### Band gap, lattice parameter a, formation energy and density for a set of crystals of space group Pa-3 that contain sulfur

Here we present band gap, lattice parameter a, formation energy and density for 6 crystals of space group Pa-3 that contain sulfur, all calculated with PBE in Quantum ESPRESSO 7.5.

```
crystal,band gap (eV),a (Å),formation energy (eV/atom),density (g/cm³)
ZrS2O6,3.46,8.4807,-1.88,2.7
SnS2O6,1.94,8.1139,-1.21,3.5
HfS2O6,4.10,8.4330,-1.92,3.8
MnS2,0.00,5.5194,-0.47,4.7
FeS2,0.39,5.4013,-0.52,5.1
OsS2,0.00,5.6612,-0.37,9.3
```

At the two ends of the lattice parameter a range sit ZrS2O6, with 8.4807 Å, and FeS2, with 5.4013 Å. As a general tendency, the density is lower in crystals whose lattice parameter a is larger. HfS2O6 and SnS2O6 go against this trend: HfS2O6 has the larger lattice parameter a of the two (8.4330 Å against 8.1139 Å), yet its density is higher (3.8 g/cm³ against 3.5 g/cm³). The mean lattice parameter a comes to 8.3425 Å across the 3 crystals that contain oxygen, and to 5.5273 Å across the others. Volumes from PBE tend to be slightly larger than measured ones, which makes the densities slightly too low.